## Table of films with (10-10) faces that contain sulfur with computed electron affinity and band gap

For 11 films with (10-10) faces that contain sulfur, we calculated electron affinity and band gap with HSE06@PBE as implemented in GPAW, and the results are collected below. The geometries come from an earlier relaxation with r2SCAN.

```
crystal           crystal structure    film  electron affinity (eV)  band gap (eV)
CdS(10-10)                 wurtzite  10.7 Å                     4.3          2.324
ZnPbSeS(10-10)               P6_3mc   3.4 Å                     3.6          2.184
Cd2SeS(10-10)                P6_3mc  11.0 Å                     4.6          1.650
ZnS(10-10)                 wurtzite  13.1 Å                     3.4          3.421
MgCd5SeS5(10-10)               P31m   6.2 Å                     3.7          3.051
Mg3Se2S(10-10)                P-3m1  13.1 Å                     3.3          1.759
MgS(10-10)                 wurtzite   7.0 Å                     2.8          4.364
Mg2SnS3(10-10)                P-3m1   6.6 Å                     3.3          2.969
BeS(10-10)                 wurtzite   8.9 Å                     2.4          4.615
KBiS2(10-10)                   R-3m   7.2 Å                     4.0          1.054
CdPbSeS(10-10)               P6_3mc   7.1 Å                     3.5          2.302
```

The largest electron affinity in the table belongs to Cd2SeS(10-10) (4.6 eV), the smallest to BeS(10-10) (2.4 eV). There is a clear tendency in the table for a larger electron affinity to come with a smaller band gap. The tendency does not hold for MgCd5SeS5(10-10) compared with Mg3Se2S(10-10). Although the electron affinity of MgCd5SeS5(10-10) is larger, at 3.7 eV against 3.3 eV, its band gap of 3.051 eV is larger than the 1.759 eV of Mg3Se2S(10-10). A mean electron affinity of 4.0 eV holds for the 4 crystals that contain cadmium, while the rest average 3.3 eV.